**Minimum direct gaps of crystals that contain aluminium from calculation**

This table holds calculated values, not measured ones: the minimum direct gaps of 12 crystals that contain aluminium, obtained with PBE in Quantum ESPRESSO. I did not calculate the mean atomic mass. It comes directly from the chemical formula.

| crystal | minimum direct gap (eV) | mean atomic mass (u) |
|---|---|---|
| LaAlBi2O6 (R3) | 2.89 | 68 |
| Al2AsP (P2_1/m) | 0.45 | 40 |
| Al3Ga2N5 (R-3m) | 2.67 | 29 |
| Al2Ga3In3P8 (P3m1) | 0.81 | 53 |
| Y3Al3In2N8 (Cm) | 1.48 | 43 |
| Al2B3P5 (R3m) | 1.37 | 24 |
| AlBPN (P3m1) | 1.31 | 21 |
| Y3AlO6 (Cm) | 3.39 | 39 |
| Al4SbAs3 (Cm) | 0.95 | 57 |
| Al4GaBN6 (P3m1) | 3.46 | 23 |
| LaY2AlO6 (P3m1) | 3.11 | 44 |
| Sc6AlGaN8 (Pmm2) | 0.49 | 30 |

Of all the crystals here, Al4GaBN6 has the largest minimum direct gap (3.46 eV), while Al2AsP has the smallest (0.45 eV). As far as this table goes, the minimum direct gap does not follow the mean atomic mass in any recognisable way. Averaged over the 3 crystals that contain oxygen, the minimum direct gap is 3.13 eV, compared with 1.44 eV for the remaining crystals.